### Comparing minimum direct gaps across crystals that contain bromine

Below are 8 crystals that contain bromine. Their minimum direct gaps come from calculations with HSE06 in PySCF 2.15.1. The relaxation of the structures was done beforehand, with r2SCAN. The mean atomic mass is fixed by the formula. The calculations do not change it.

| crystal | structure | minimum direct gap (eV) | mean atomic mass (u) |
|---|---|---|---|
| CsCaBr3 | cubic perovskite | 5.9 | 82.5 |
| CsBrO3 | R3m | 5.5 | 52.2 |
| KBr | rock salt | 5.5 | 59.5 |
| RbBr | rock salt | 5.4 | 82.7 |
| LiBrO3 | R3m | 5.3 | 27.0 |
| Ag3SBr | R32 | 1.9 | 87.1 |
| Ag3SBr | R3 | 1.7 | 87.1 |
| CsGeBr3 | cubic perovskite | 1.3 | 89.1 |

The largest minimum direct gap belongs to CsCaBr3, with 5.9 eV. The smallest minimum direct gap belongs to CsGeBr3, with 1.3 eV. There is a trend in the table. Crystals with a larger minimum direct gap tend to have a lower mean atomic mass. The trend does not hold for CsCaBr3 and LiBrO3. CsCaBr3 has a minimum direct gap of 5.9 eV and LiBrO3 one of 5.3 eV. Still, the mean atomic mass of CsCaBr3 is higher: 82.5 u against 27.0 u. CsBrO3 and RbBr have almost the same minimum direct gap, 5.5 eV and 5.4 eV. But their mean atomic mass is clearly different: 52.2 u for CsBrO3 and 82.7 u for RbBr.